Calculated transverse speed of sound and volume per atom of crystals that contain selenium

This table gives the transverse speed of sound and volume per atom of 10 crystals that contain selenium. The values come from PET-OMAD-S calculations run in UPET.

| crystal | transverse speed of sound (km/s) | volume per atom (Å³) |
|---|---|---|
| GeSnSeS3 (C2/m) | 2.496 | 21.60 |
| ZnCu2SiSe4 (I-42m) | 2.321 | 20.73 |
| Pd4TeSe7 (P3m1) | 1.647 | 19.68 |
| Ga2HgSe4 (I-4) | 1.776 | 25.29 |
| CdSe (NiAs type) | 1.324 | 22.65 |
| Sn3TeSe2 (P-3m1) | 1.900 | 27.80 |
| Sr3MgSe4 (Pm-3m) | 2.497 | 27.86 |
| La4SeSO4 (C2/m) | 2.522 | 19.95 |
| Pd4Te5Se3 (R3) | 1.715 | 22.10 |
| Zn2Cd2TeSeS2 (P-42_1m) | 1.994 | 24.76 |

These data show no clear dependence of the volume per atom on the transverse speed of sound.